Computed mean nearest-neighbour distance and surface energy for films with (110) faces that contain tellurium

The mean nearest-neighbour distance and surface energy in this table rest on calculations with SevenNet-l3i5 in SevenNet 0.13.0 and cover 8 films with (110) faces that contain tellurium.

| crystal | crystal structure | film | mean nearest-neighbour distance (Å) | surface energy (J/m²) |
|---|---|---|---|---|
| BeTe(110) | zinc blende | 6.0 Å | 2.38 | 0.3 |
| HfReTe2S2(110) | Imm2 | 5.3 Å | 2.51 | 0.3 |
| InCuTe2(110) | I-42d | 8.9 Å | 2.62 | 0.3 |
| ZnTe(110) | zinc blende | 8.7 Å | 2.63 | 0.2 |
| KNaLi2Te2(110) | Pmma | 7.0 Å | 2.91 | 0.3 |
| SnPbTe2(110) | P4/mmm | 12.7 Å | 3.05 | 0.1 |
| PbTe(110) | rock salt | 9.1 Å | 3.08 | 0.2 |
| LaTe(110) | rock salt | 11.3 Å | 3.19 | 0.6 |

At 3.19 Å, the mean nearest-neighbour distance of LaTe(110) is the largest in the table. The smallest mean nearest-neighbour distance belongs to BeTe(110), with 2.38 Å. In these crystals, the mean nearest-neighbour distance does not follow the surface energy in any clear way.